The table lists the ionisation energy, effective electron mass and electron affinity of 8 single layers that contain sulfur, calculated with PBE in GPAW. A separate method, PBEsol, was used to relax the structures first.

| crystal | ionisation energy (eV) | electron mass (mₑ) | electron affinity (eV) |
|---|---|---|---|
| Bi2Te2S | 5.378 | 0.12 | 4.44 |
| As2S3 | 5.764 | 0.90 | 3.79 |
| HgSbSeS2 | 5.811 | 0.33 | 4.75 |
| ZrPtSn2Se4S4 | 5.857 | 0.40 | 5.23 |
| ScSbS3 | 6.036 | 0.31 | 4.30 |
| PtSnS4 | 6.069 | 0.54 | 4.82 |
| HgSbS3 | 6.168 | 0.39 | 4.88 |
| Hf2SnS6 | 6.488 | 0.45 | 5.47 |

Hf2SnS6 has the largest electron affinity in the table, 5.47 eV. As2S3 has the smallest electron affinity, 3.79 eV. Crystals with a higher ionisation energy mostly have a larger electron affinity.

ScSbS3 and HgSbSeS2 go against it. Although the ionisation energy of ScSbS3 (6.036 eV) is higher than that of HgSbSeS2 (5.811 eV), its electron affinity (4.30 eV) is smaller than the 4.75 eV of HgSbSeS2. Averaged over the 3 crystals that contain tin, the electron affinity is 5.17 eV, against 4.43 eV for the others.